Calculated surface energy relative to the bulk and H2 and band gap for films that contain germanium

We calculated the surface energy relative to the bulk and H2 and band gap of 14 films that contain germanium with PBEsol. The calculations were run in GPAW, and the results are collected in the table below.

| crystal | crystal structure | film | surface energy against bulk and H2 (J/m²) | band gap (eV) |
|---|---|---|---|---|
| Ge2SnC3(010) | Imm2 | 15.0 Å, H-capped | -0.250 | 1.496 |
| SiGe2(100) | C2/m | 11.9 Å, H-capped | 0.285 | 0.889 |
| Ge3Sn(10-10) | P-3m1 | 7.2 Å, H-capped | 0.329 | 0.598 |
| SiGe3Sn2(100) | Imm2 | 4.2 Å, H-capped | 0.339 | 1.102 |
| SiGe3(100) | C2/m | 19.5 Å, H-capped | 0.325 | 0.553 |
| SiGe5(100) | Imm2 | 8.0 Å, H-capped | 0.338 | 1.094 |
| GeSiC2(100) | P-4m2 | 11.0 Å, H-capped | -0.205 | 1.768 |
| Si3Ge(100) | C2/m | 6.3 Å, H-capped | 0.226 | 1.272 |
| Si3GeSn2(100) | I-4m2 | 4.1 Å, H-capped | 0.268 | 1.362 |
| SiGe2Sn(11-20) | R3m | 8.2 Å, H-capped | 0.256 | 1.000 |
| SiGeSn2(11-20) | P3m1 | 6.3 Å, H-capped | 0.181 | 1.605 |
| Ge5Sn(010) | Imm2 | 12.4 Å, H-capped | 0.385 | 0.240 |
| Ge2Sn(11-20) | P3m1 | 6.3 Å, H-capped | 0.375 | 0.961 |
| GeSn(110) | zinc blende | 6.5 Å, H-capped | 0.429 | 0.921 |

- The highest surface energy relative to the bulk and H2 in the table belongs to GeSn(110) (0.429 J/m²). The lowest surface energy relative to the bulk and H2 belongs to Ge2SnC3(010) (-0.250 J/m²).
- Broadly, the band gap moves against the surface energy relative to the bulk and H2: a higher surface energy relative to the bulk and H2 mostly goes with a smaller band gap.
- One exception is SiGe3Sn2(100). Its surface energy relative to the bulk and H2 is higher than that of SiGe2(100) (0.339 J/m² against 0.285 J/m²), yet its band gap is larger (1.102 eV against 0.889 eV).
- Another case that does not follow the tendency involves Ge2Sn(11-20) and SiGe3(100). With 0.375 J/m², the surface energy relative to the bulk and H2 of Ge2Sn(11-20) is higher than the 0.325 J/m² of SiGe3(100), while the band gap of Ge2Sn(11-20) is larger, 0.961 eV against 0.553 eV.